## Worked example: minimum direct gap, electron affinity and surface energy of films that contain aluminium

For this exercise we take 8 films that contain aluminium and tabulate their minimum direct gap, electron affinity and surface energy. Every value was calculated with PBE, using Quantum ESPRESSO.

```
crystal              crystal structure    film  minimum direct gap (eV)  electron affinity (eV)  surface energy (J/m²)
ScAl2GaN4(010)                      Cm   8.1 Å                    2.191                   2.765                  1.556
Al2Ga3P5(100)                    I-4m2   3.9 Å                    2.075                   3.744                  0.627
Al2Ga2AsP3(11-20)                  R3m   7.9 Å                    1.606                   4.175                  0.744
AlGaAg2O4(11-20)                 P-3m1   7.4 Å                    1.021                   4.311                  0.972
AlIn4As2P3(11-20)                  R3m   6.3 Å                    0.841                   4.539                  0.597
AlIn3P4(010)                        Cm   6.2 Å                    0.838                   4.629                  0.682
Al3Ga3Bi2SbAs3(010)                 Cm  12.8 Å                    0.749                   3.906                  0.379
Al4SbAs3(11-20)                    R3m   6.2 Å                    0.169                   4.973                  0.656
```

The minimum direct gap is largest for ScAl2GaN4(010) (2.191 eV) and smallest for Al4SbAs3(11-20) (0.169 eV). Crystals with a larger electron affinity tend, on the whole, to have a smaller minimum direct gap. Compare AlGaAg2O4(11-20) with Al3Ga3Bi2SbAs3(010). The electron affinity of AlGaAg2O4(11-20) is larger (4.311 eV against 3.906 eV), while its minimum direct gap is larger (1.021 eV against 0.749 eV). Splitting the table, the mean minimum direct gap is 1.528 eV for the 5 crystals that contain gallium and 0.616 eV for the remaining ones.